# Lattice parameter a and minimum optical phonon frequency of crystals of space group R-3 that contain oxygen

Each of the 14 crystals of space group R-3 that contain oxygen in the table has its lattice parameter a and minimum optical phonon frequency listed, as calculated with SevenNet-0+D3(BJ) in SevenNet.

| crystal | a (Å) | min. optical phonon at Γ (cm⁻¹) |
|---|---|---|
| La2ScInO6 | 5.85 | -78 |
| Lu4Ti3O12 | 5.38 | 26 |
| La2TiInO6 | 5.82 | 27 |
| La2AlGaO6 | 5.47 | 27 |
| Ba2TaBiO6 | 6.12 | 28 |
| La2InFeO6 | 5.79 | 33 |
| La2AlInO6 | 5.67 | 55 |
| La2LuAlO6 | 5.69 | 68 |
| La2YAlO6 | 5.77 | 87 |
| LiBiO3 | 5.48 | 87 |
| AlGaIn2O6 | 5.29 | 93 |
| LiTaO3 | 5.21 | 102 |
| LiNbO3 | 5.22 | 154 |
| Li8GeO6 | 5.32 | 208 |

In most pairs, the crystal with the larger lattice parameter a has the lower minimum optical phonon frequency. La2YAlO6 and Lu4Ti3O12 go against this. The lattice parameter a is 5.77 Å for La2YAlO6 and 5.38 Å for Lu4Ti3O12, while the minimum optical phonon frequency is 87 cm⁻¹ for La2YAlO6 and 26 cm⁻¹ for Lu4Ti3O12, so La2YAlO6 has the higher minimum optical phonon frequency despite its larger lattice parameter a. Likewise, La2LuAlO6 has a larger lattice parameter a than La2AlGaO6 (5.69 Å and 5.47 Å), but the minimum optical phonon frequency of La2LuAlO6 is higher, at 68 cm⁻¹ for La2LuAlO6 against 27 cm⁻¹ for La2AlGaO6. The 4 crystals that contain lithium have a mean minimum optical phonon frequency of 138 cm⁻¹. The others average 37 cm⁻¹. A quick reading aid for the table: negative entries are imaginary frequencies, and any such mode shows that the structure is not stable as given.